**Calculated band gap and mean nearest-neighbour distance for single layers**

The 15 single layers in this table are compared by band gap and mean nearest-neighbour distance. The calculations used PBE and were run in the unnamed plane-wave code.

```
crystal          band gap (eV)  mean nearest-neighbour distance (Å)
Al3Ga5Te2Se2S4           1.681                                2.400
Al7GaTe2Se2S4            1.480                                2.395
SnBi2Te4                 0.742                                3.128
Bi2Sb2Te2SeS3            0.424                                2.801
Bi2Sb2As2Te7Se2          0.387                                2.907
VCrCl2O2                 0.000                                2.104
In2SnTe4                 0.000                                3.002
Ti4Se7S                  0.000                                2.523
Ti2WSe5S                 0.000                                2.509
Fe2AsPTe6                0.000                                2.509
Nb3Se2S4                 0.000                                2.510
TaSbBr                   0.000                                2.758
ZrHfTa2Se8               0.000                                2.631
ZrTaMo2Se8               0.000                                2.579
NiPSe2S                  0.000                                2.211
```

Sorted by mean nearest-neighbour distance, the crystals show no systematic order in band gap.